### Computed electron affinity, ionisation energy and minimum direct gap across films that contain aluminium

All values below come from PBE calculations in Quantum ESPRESSO and give the electron affinity, ionisation energy and minimum direct gap of 14 films that contain aluminium. A prior relaxation with PBEsol supplies the structures used here.

```
crystal	crystal structure	film	electron affinity (eV)	ionisation energy (eV)	minimum direct gap (eV)
Al2O3(0001)	R-3c	13.0 Å	1.65	6.56	4.903
YAlO3(11-20)	–	8 Å, O at the surface	2.41	6.44	4.029
AlN(110)	rock salt	10.0 Å	3.43	4.52	1.090
Sc2AlN3(100)	C2/m	13.8 Å	3.44	4.08	0.701
AlAs(11-20)	wurtzite	12.0 Å	3.84	5.38	1.619
Al2TeC(11-20)	R3m	7.3 Å	3.84	4.65	0.903
Al2InN3(10-10)	–	8 Å, In at the surface	4.18	4.72	0.542
AlSb(110)	–	13 Å, Sb at the surface	4.19	4.82	1.233
NbAlO4(010)	Pnc2	11.5 Å	4.20	7.23	3.086
Al2SbAs(11-20)	R3m	8.4 Å	4.21	5.06	1.246
Al3Ga2AsP4(010)	Cm	7.8 Å	4.28	5.52	1.524
Al3Sb2P(110)	–	13 Å, P at the surface	4.36	4.92	0.564
Al2InP3(010)	Imm2	11.9 Å	4.42	5.53	1.739
AlP(110)	zinc blende	5.8 Å	5.19	5.58	0.559
```

Of all entries, NbAlO4(010) has the highest ionisation energy, 7.23 eV, and Sc2AlN3(100) the lowest, 4.08 eV. Across the table, minimum direct gaps and ionisation energies mostly rise together. Exceptions exist, among them AlSb(110) and AlP(110). The minimum direct gap of AlSb(110) is larger (1.233 eV versus 0.559 eV), while its ionisation energy is lower (4.82 eV versus 5.58 eV). Splitting the table gives a mean ionisation energy of 6.74 eV for the 3 crystals that contain oxygen and 4.98 eV for the rest.